Maximum zone-centre phonon frequency without LO shift and minimum optical phonon frequency of crystals of two elements

Take 12 crystals of two elements. Their maximum zone-centre phonon frequency without LO shift and minimum optical phonon frequency were worked out with PET-OMat-S in UPET 0.3.1, and that is what the table shows.

```
crystal,"max. phonon at Γ, no LO shift (cm⁻¹)",min. optical phonon at Γ (cm⁻¹)
PdP2 (C2/c),443.04,123.5
Al3Co (P-6m2),351.89,68.0
Al4Pd (Ccce),334.43,-72.6
TiFe3 (P4/mmm),301.64,181.6
Ni3Pd (P-3m1),286.93,21.0
CoNi2 (P-3m1),270.03,120.7
CrGa4 (Immm),255.44,-52.0
WMo6 (C2/m),245.79,108.9
Ni3Pd (Fm-3m),228.77,168.7
Ta3Au (Pm-3n),219.62,60.4
Re2W5 (C2/m),206.86,78.9
NaSb (P4/mmm),172.36,105.5
```

Sorting by minimum optical phonon frequency leaves the maximum zone-centre phonon frequencies without LO shift scattered, so for this set there is no clear link between them. TiFe3 comes out with the highest minimum optical phonon frequency in the table, 181.6 cm⁻¹, while Al4Pd has the lowest, -72.6 cm⁻¹. The way these tables are set up, imaginary phonon frequencies appear as negative values, so a single negative entry is enough to say the structure isn't stable in this form.